Mean nearest-neighbour distance, electron affinity and band gap of films with (010) faces

Each row of the table belongs to one of 8 films with (010) faces and shows its mean nearest-neighbour distance, electron affinity and band gap, as Quantum ESPRESSO calculates them with PBEsol.

```
crystal          crystal structure    film  mean nearest-neighbour distance (Å)  electron affinity (eV)  band gap (eV)
ZrTiO4(010)                     Pc   5.0 Å                                1.902                    4.41          3.289
Al3Ga2InN6(010)                 Cm  14.4 Å                                1.893                    3.95          2.145
Sc3AlN4(010)                P2_1/m   7.7 Å                                2.041                    2.99          0.461
CdAs(010)                     Pbca   7.8 Å                                2.556                    3.94          0.646
TiO2(010)                     Pbca   9.2 Å                                1.842                    5.29          2.633
HfO2(010)                   P2_1/c  10.4 Å                                2.025                    1.85          1.785
ZnSiS3(010)                     Cc  11.1 Å                                2.117                    4.30          1.727
CaLiN(010)                    Pnma   3.6 Å                                2.017                    2.17          0.226
```

Of all entries, TiO2(010) has the largest electron affinity, at 5.29 eV, and HfO2(010) the smallest electron affinity, at 1.85 eV. Crystals with a larger electron affinity mostly have a larger band gap as well.

The tendency does not hold for Sc3AlN4(010) and HfO2(010). Although Sc3AlN4(010) has a larger electron affinity (2.99 eV against 1.85 eV), its band gap is smaller than that of HfO2(010) (0.461 eV against 1.785 eV). Compare Al3Ga2InN6(010) and CdAs(010): the electron affinity is 3.95 eV and 3.94 eV, nearly equal, while the band gap is 2.145 eV and 0.646 eV.